**Crystals that contain nitrogen: estimated Vickers hardness and Debye temperature**

We calculate the estimated Vickers hardness and Debye temperature of 8 crystals that contain nitrogen with PET-MAD-S 1.6, using UPET, and collect the results in the table below. The column for mean atomic mass comes from the formula alone.

| crystal | estimated Vickers hardness (GPa) | mean atomic mass (u) | elastic Debye temperature (K) |
|---|---|---|---|
| In5As4N (R3m) | 3.8 | 88.78 | 235.99 |
| In3P2N (P3m1) | 5.2 | 70.07 | 302.04 |
| Ga3As2N (Cmc2_1) | 8.4 | 62.17 | 392.71 |
| GaIn3N4 (Pm) | 9.7 | 58.78 | 421.78 |
| Al2PN (P-4m2) | 10.2 | 24.74 | 667.54 |
| Ga2PN (Pmc2_1) | 10.5 | 46.11 | 496.13 |
| Al3Ga4N7 (R3m) | 18.0 | 32.71 | 729.91 |
| Al2GaN3 (P3m1) | 18.2 | 27.62 | 794.91 |

For estimated Vickers hardness, the values run between 3.8 GPa for In5As4N and 18.2 GPa for Al2GaN3. Crystals with a higher estimated Vickers hardness mostly have a higher Debye temperature as well. Compare Ga2PN with Al2PN: Ga2PN has the higher estimated Vickers hardness, 10.5 GPa against 10.2 GPa, while its Debye temperature of 496.13 K is lower than the 667.54 K of Al2PN. A mean estimated Vickers hardness of 15.5 GPa holds for the 3 crystals that contain aluminium, against 7.5 GPa for the remaining ones.